Results for crystals that contain gallium: density and mean nearest-neighbour distance

Below are 7 crystals that contain gallium with their density and mean nearest-neighbour distance, as calculated in MACE 0.3.16 with MACE-MPA-0+D3(BJ). The mean atomic mass is not a calculated result. It follows directly from the formula.

<table>
<tr><th>crystal</th><th>structure</th><th>density (g/cm³)</th><th>mean atomic mass (u)</th><th>mean nearest-neighbour distance (Å)</th></tr>
<tr><td>GaAl3N4</td><td>Cm</td><td>4.01</td><td>26</td><td>1.896</td></tr>
<tr><td>LuGaO3</td><td>R-3c</td><td>9.05</td><td>59</td><td>2.004</td></tr>
<tr><td>GaIn4As5</td><td>Imm2</td><td>5.45</td><td>90</td><td>2.579</td></tr>
<tr><td>Ga6Sb3As2P</td><td>Cm</td><td>5.29</td><td>80</td><td>2.477</td></tr>
<tr><td>Ga2Se3S2</td><td>Cm</td><td>4.44</td><td>63</td><td>2.395</td></tr>
<tr><td>GaInN2</td><td>P3m1</td><td>6.51</td><td>53</td><td>2.014</td></tr>
<tr><td>Ga5In3TeSe7</td><td>Cm</td><td>5.20</td><td>86</td><td>2.521</td></tr>
</table>

- Of all crystals in the table, GaIn4As5 has the largest mean nearest-neighbour distance (2.579 Å) and GaAl3N4 the smallest mean nearest-neighbour distance (1.896 Å).
- On the whole, the mean atomic mass and the mean nearest-neighbour distance go up together: a higher mean atomic mass tends to come with a larger mean nearest-neighbour distance.
- LuGaO3 and GaInN2 do not follow this. The mean atomic mass of LuGaO3 is higher (59 u versus 53 u), but its mean nearest-neighbour distance of 2.004 Å is smaller than the 2.014 Å of GaInN2.